For 9 crystals of space group Cmmm I give here the shear modulus, Debye temperature, formation energy and maximum zone-centre phonon frequency without LO shift. The values come from my own calculations with MACE-MPA-0, run in MACE.

| crystal | shear modulus (GPa) | elastic Debye temperature (K) | formation energy (eV/atom) | max. phonon at Γ, no LO shift (cm⁻¹) |
|---|---|---|---|---|
| Co3Ru | 118.32 | 506.02 | 0.16 | 207.9 |
| NaSrTa2O6 | 82.67 | 475.97 | -2.94 | 684.9 |
| Fe5Ni | 80.09 | 464.74 | 0.03 | 250.5 |
| Mn7Co | 75.99 | 444.63 | -0.01 | 216.7 |
| TaNbO4 | 69.29 | 437.87 | -2.69 | 618.3 |
| BaSr2Ta3O9 | 70.94 | 412.69 | -3.01 | 593.1 |
| CeNi4Ge | 59.52 | 360.17 | -0.49 | 298.1 |
| ZrHfNi8As4 | 59.94 | 359.82 | -0.53 | 278.6 |
| In3CoNi2 | 43.03 | 292.73 | -0.08 | 211.6 |

On the whole, the formation energy is lower where the maximum zone-centre phonon frequency without LO shift is higher. The formation energy of Fe5Ni is higher than that of In3CoNi2 (0.03 eV/atom against -0.08 eV/atom), even though Fe5Ni has the higher maximum zone-centre phonon frequency without LO shift (250.5 cm⁻¹ against 211.6 cm⁻¹). Averaged over the 3 crystals that contain tantalum, the formation energy comes to -2.88 eV/atom, against -0.15 eV/atom for the rest.